The table below lists 7 crystals of three elements with their elastic constant C44, transverse speed of sound and volume per atom. All values were calculated with LDA in SIESTA.

```
crystal          structure  C44 (GPa)  transverse speed of sound (km/s)  volume per atom (Å³)
NbVN2                P-3m1        297                               5.4                   9.4
TiBiO3    cubic perovskite         36                               2.5                  11.9
VIrSi         half-Heusler         98                               2.9                  15.2
Rb3TaO8              I-42m         13                               2.0                  15.3
TaFeSb        half-Heusler         84                               2.9                  16.7
Hg3SeS2               P3m1          9                               1.2                  26.0
Mg5TeSe4             I-4m2         22                               2.2                  27.0
```

On the whole, a higher elastic constant C44 goes with a smaller volume per atom in this table. Expect some exceptions. Not every pair follows this. For VIrSi the elastic constant C44 is 98 GPa and the volume per atom is 15.2 Å³. For TiBiO3 they are 36 GPa and 11.9 Å³. So the higher elastic constant C44 here comes with the larger volume per atom.